## Band gaps of crystals of space group R3m that contain phosphorus

Calculation setup: PBEsol, code SIESTA 5.4.2. The table gives band gaps for 8 crystals of space group R3m that contain phosphorus. The structures had been relaxed with PBE beforehand. The average atomic mass column is taken from the chemical formula, not computed.

```
crystal     band gap (eV)  mean atomic mass (u)
Al3B2As3P2            0.6                 38.93
Fe3PO7                0.3                 28.23
Ga7SbAs2P4            0.0                 63.11
In4P3N                0.0                 70.78
InBPN                 0.0                 42.65
GaInAsP               0.2                 72.61
Al2AsP                1.3                 39.96
Al2PN                 0.0                 24.74
```

Sorted by band gap, the mean atomic mass values are scattered without a clear pattern. The 3 crystals that contain aluminium have a mean band gap of 0.6 eV, the rest a mean of 0.1 eV.